**Crystals that contain germanium: volume per atom and density**

The volume per atom and density of 8 crystals that contain germanium are shown below. They were computed with UPET at the PET-OMAD-S level. The mean atomic mass is not a calculated result. It follows from the chemical formula.

| crystal | structure | mean atomic mass (u) | volume per atom (Å³) | density (g/cm³) |
|---|---|---|---|---|
| GeSn | P2_1/m | 96 | 28.5 | 5.58 |
| Mg2HfGeSe6 | R3 | 77 | 23.0 | 5.59 |
| Ag2GeS3 | Imm2 | 64 | 21.6 | 4.93 |
| Si7Ge | Pmm2 | 34 | 20.3 | 2.75 |
| Si3Ge2SnC2 | Pm | 47 | 15.7 | 4.92 |
| Pt2Ge | P-62m | 154 | 15.2 | 16.88 |
| Ru3MoGe4 | R3 | 86 | 14.3 | 9.99 |
| GeO2 | Pbca | 35 | 9.8 | 5.92 |

The lowest density is found for Si7Ge, with 2.75 g/cm³. The highest is found for Pt2Ge, with 16.88 g/cm³. Crystals with a higher density mostly have a higher mean atomic mass as well.

GeO2 and GeSn are an exception. GeO2 has the higher density (5.92 g/cm³ against 5.58 g/cm³). Yet its mean atomic mass is lower, at 35 u against 96 u. The density of GeSn is below that of GeO2, even though GeSn has the heavier atoms. This follows from the volume per atom. For GeSn it is 28.5 Å³, and for GeO2 it is 9.8 Å³. The larger volume more than makes up for the higher mass.